The numbers below are calculated, not measured. They give mean nearest-neighbour distance, band gap and density of states near the Fermi level for 15 crystals that contain lead, from revTPSS runs in VASP.

| crystal | mean nearest-neighbour distance (Å) | band gap (eV) | DOS within 0.2 eV of the Fermi level (states/eV per atom) |
|---|---|---|---|
| Ge2SnPb (R3m) | 2.68 | 0.00 | 0.111 |
| GePb2C (Pmn2_1) | 2.43 | 0.00 | 0.158 |
| GePb (zinc blende) | 2.76 | 0.00 | 0.178 |
| GeSn3Pb4 (P2) | 2.81 | 0.00 | 0.190 |
| Li3Pb (Fm-3m) | 2.89 | 0.00 | 0.323 |
| LiPb (WC type) | 3.04 | 0.00 | 0.352 |
| LaAlPb (I4_1md) | 2.92 | 0.00 | 0.383 |
| ZnPb (WC type) | 2.98 | 0.00 | 0.386 |
| CdPb (WC type) | 3.29 | 0.00 | 0.451 |
| MgPb (WC type) | 3.26 | 0.00 | 0.472 |
| RhPb2 (I4/mcm) | 2.88 | 0.00 | 0.495 |
| SrAl2PbO6 (P4/mmm) | 2.04 | 0.00 | 0.564 |
| NiCu2PbS4 (I-4) | 2.27 | 0.00 | 0.635 |
| VPb2 (P6_222) | 2.97 | 0.00 | 0.684 |
| Fe2CoPb (F-43m) | 2.60 | 0.00 | 0.804 |

Mean nearest-neighbour distance and density of states near the Fermi level don't seem related here. Neither one tells you much about the other. For VPb2 the mean nearest-neighbour distance is 2.97 Å, for ZnPb it is 2.98 Å, so nearly the same. The density of states near the Fermi level is 0.684 states/eV per atom for VPb2 but 0.386 states/eV per atom for ZnPb. CdPb has the largest mean nearest-neighbour distance, at 3.29 Å. SrAl2PbO6 has the smallest, at 2.04 Å.